Elastic constant C33, transverse speed of sound, lattice parameter a and elastic constant C13 for a set of crystals of space group P3m1 that contain selenium

The elastic constant C33, transverse speed of sound, lattice parameter a and elastic constant C13 in the following table were computed in Quantum ESPRESSO with LDA, for 6 crystals of space group P3m1 that contain selenium.

| crystal | C33 (GPa) | transverse speed of sound (km/s) | a (Å) | C13 (GPa) |
|---|---|---|---|---|
| MgCd2Te2Se | 72 | 1.682 | 4.4302 | 31 |
| Cd2TeSe | 82 | 1.551 | 4.3944 | 37 |
| ZnCd2Te2Se | 89 | 1.652 | 4.3357 | 37 |
| Hg2SeS | 96 | 1.358 | 4.2005 | 46 |
| BeCd2Te2Se | 106 | 1.555 | 4.2336 | 38 |
| Zn2TeSe | 122 | 2.167 | 4.0836 | 37 |

There is a general tendency for the lattice parameter a to fall as the elastic constant C33 rises, though not in every case. BeCd2Te2Se and Hg2SeS go against this. The elastic constant C33 of BeCd2Te2Se is higher (106 GPa against 96 GPa), but its lattice parameter a is larger than that of Hg2SeS (4.2336 Å against 4.2005 Å). MgCd2Te2Se has the largest lattice parameter a in the table, 4.4302 Å, and Zn2TeSe the smallest, 4.0836 Å.